The rows hold 18 crystals that contain potassium. Their maximum atomic spin moments are calculated values, obtained with PBE+U in VASP 6.6.1. The mean atomic masses need no calculation. The formulas fix them.

```
crystal     structure  mean atomic mass (u)  max. spin moment of an atom (μB)
KVTl6O6          R-3m                100.88                              0.00
Rb5KCo2O5          Cm                 51.10                              2.52
K2CrI6O18         P-1                 43.69                              2.15
KMnAgF4        P4/mmm                 39.70                              4.65
KMn4SbO7       Cmc2_1                 37.89                              4.55
KInCoF6          Imma                 36.32                              2.80
CsK2Ni2F9    P6_3/mmc                 35.68                              2.29
K2FeSe2O6        R-3m                 35.27                              3.76
K2Fe6O7          Pnnm                 35.02                              3.69
KNi2O3           C2/m                 34.08                              1.75
KCr2InF10        Pmma                 31.99                              2.88
KNaCo2F6         Cmcm                 29.39                              2.77
K4MgFe3F12       Cmmm                 28.81                              3.79
K3ScV2O8        P-3m1                 28.01                              0.00
KMnPO4            P-1                 27.00                              4.62
K2NaCrF6        Fm-3m                 26.72                              2.90
KLiMnO2          C2/m                 26.59                              4.46
KNiSi2O6         C2/c                 25.00                              1.70
```

The maximum atomic spin moment does not follow the mean atomic mass in any clear way. Split the table. The 4 crystals that contain manganese average 4.57 μB in maximum atomic spin moment, the remaining ones 2.36 μB.